### Computed maximum shift of a host atom, defect formation energy and outward shift of the neighbours for point defects in crystals that contain aluminium

The table below lists the maximum shift of a host atom, defect formation energy and outward shift of the neighbours of 13 point defects in crystals that contain aluminium, as calculated with r2SCAN in VASP.

```
crystal     crystal structure                                            defect  max. shift of a host atom (Å)  defect formation energy (eV)  mean outward shift of neighbours (Å)
AlIn5N6                  P3m1        In vacancy (site 4 of 5), cell of 35 atoms                           0.23                         6.410                                   0.2
Y2ScAlO6                  R-3                      Al vacancy, cell of 39 atoms                           0.55                        13.155                                   0.1
ScAl2BiO6                  R3                      Bi vacancy, cell of 39 atoms                           0.20                         5.389                                   0.1
Al2O3                     R3m        Al vacancy (5-fold site), cell of 34 atoms                           0.26                         3.910                                   0.1
Al3Ru2                 I4/mmm               Al-on-Ru antisite, cell of 25 atoms                           0.13                        -0.180                                   0.0
Al6Cu2Ru                P-3m1                      Ru vacancy, cell of 35 atoms                           0.05                         1.520                                   0.0
BaAl9Fe2               P6/mmm                      Fe vacancy, cell of 23 atoms                           0.09                         1.139                                   0.0
AlCl3                       –               Cl vacancy, sheet, cell of 31 atoms                           0.25                         1.829                                   0.0
Al4W                       Cm  W-on-Al antisite (site 6 of 7), cell of 30 atoms                           0.18                         0.844                                   0.0
Al3NiRh2                P-3m1               Ni-on-Rh antisite, cell of 36 atoms                           0.07                         0.858                                   0.0
AlGa2SbAs2               Imm2       Ga vacancy (next to 4 As), cell of 29 atoms                           0.14                         3.578                                  -0.1
Al4CdP4Se                 R3m         P vacancy (site 3 of 4), cell of 39 atoms                           0.34                         4.599                                  -0.1
Al4SbAs2P                  Pm                       P vacancy, cell of 31 atoms                           0.50                         4.699                                  -0.2
```

The highest defect formation energy in the table belongs to the Al vacancy in Y2ScAlO6 (13.155 eV). The lowest belongs to the Al-on-Ru antisite in Al3Ru2 (-0.180 eV). In general, crystals with a higher defect formation energy also have a larger maximum shift of a host atom, although the relation is not strict. The tendency is not followed by the In vacancy in AlIn5N6 and the P vacancy in Al4CdP4Se. Here the In vacancy in AlIn5N6 has the higher defect formation energy, 6.410 eV compared with 4.599 eV, while its maximum shift of a host atom of 0.23 Å is smaller than the value of 0.34 Å for the P vacancy in Al4CdP4Se. A second exception is given by the Bi vacancy in ScAl2BiO6 and the Al vacancy in Al2O3. Of the two, the higher defect formation energy belongs to the Bi vacancy in ScAl2BiO6 (5.389 eV, against 3.910 eV for the Al vacancy in Al2O3), while its maximum shift of a host atom of 0.20 Å is nonetheless smaller than the 0.26 Å of the Al vacancy in Al2O3. For the 3 crystals in the table that contain oxygen, the mean defect formation energy amounts to 7.485 eV. The remaining crystals average 2.530 eV. Defect energies are stated for neutral defects, with atoms exchanged with the pure elements.